### Table of mean nearest-neighbour distance, band gap and density of states near the Fermi level for crystals that contain zinc

This table gives calculated values of the mean nearest-neighbour distance, band gap and density of states near the Fermi level for 8 crystals that contain zinc, obtained with AM05 in VASP 6.6.1.

| crystal | mean nearest-neighbour distance (Å) | band gap (eV) | DOS within 0.2 eV of the Fermi level (states/eV per atom) |
|---|---|---|---|
| ZnCoTe2 (P-3m1) | 2.6153 | 0.00 | 0.69 |
| Zn3As2 (Pn-3m) | 2.5308 | 0.00 | 0.20 |
| ZnS (rock salt) | 2.5112 | 0.00 | 0.23 |
| YZn (CsCl type) | 3.0554 | 0.00 | 1.16 |
| CaZn2Si2 (P4/nmm) | 2.5696 | 0.00 | 0.21 |
| Zn4GaRe (F-43m) | 2.5722 | 0.00 | 0.62 |
| ZnGa4 (P4/nbm) | 2.6226 | 0.00 | 0.35 |
| Y3Zn2Au (P4/mmm) | 3.0455 | 0.00 | 0.82 |

The mean nearest-neighbour distance is largest for YZn (3.0554 Å) and smallest for ZnS (2.5112 Å). Sorted by mean nearest-neighbour distance, the crystals fall roughly into the same order by density of states near the Fermi level. A larger mean nearest-neighbour distance usually comes with a higher density of states near the Fermi level. Zn3As2 and ZnS run against this tendency. Although the mean nearest-neighbour distance of Zn3As2 is larger, 2.5308 Å as against 2.5112 Å, its density of states near the Fermi level (0.20 states/eV per atom) is lower than that of ZnS (0.23 states/eV per atom). CaZn2Si2 and Zn4GaRe have nearly the same mean nearest-neighbour distance (2.5696 Å and 2.5722 Å) but clearly different densities of states near the Fermi level (0.21 states/eV per atom and 0.62 states/eV per atom).